The band gaps of 11 crystals of three elements were calculated with HSEsol, using VASP 6.6.1, and are collected in the table. The calculations used structures previously relaxed with r2SCAN. Mean atomic masses were determined from the formulas and are not computed results.

\begin{tabular}{lrr}
\hline
crystal & band gap (eV) & mean atomic mass (u) \\
\hline
YInO3 (Pm) & 3.41 & 50.34 \\
LaNbO4 (C2/c) & 5.22 & 49.30 \\
HfSn2N4 (P2\_1/m) & 2.00 & 67.42 \\
InCuSe2 (I-42d) & 0.67 & 84.08 \\
Mn3WO6 (R-3) & 2.34 & 44.46 \\
HfSiSe (P4/nmm) & 0.00 & 95.18 \\
CoAsS (P2\_13) & 1.68 & 55.30 \\
Ba3BiN (Pm-3m) & 0.54 & 127.00 \\
MgZnCl4 (Pc) & 6.04 & 38.58 \\
Ge2Sb2Te5 (Cm) & 0.00 & 114.09 \\
Cd2TeS (P4/mmm) & 0.00 & 96.12 \\
\hline
\end{tabular}

The mean band gap is 3.66 eV among the 3 crystals that contain oxygen and 1.37 eV among the remainder. The data show a tendency for the mean atomic mass to be lower in crystals whose band gap is larger. Ba3BiN and HfSiSe depart from this tendency. Ba3BiN has the larger band gap (0.54 eV against 0.00 eV), yet its mean atomic mass (127.00 u) is higher than that of HfSiSe (95.18 u).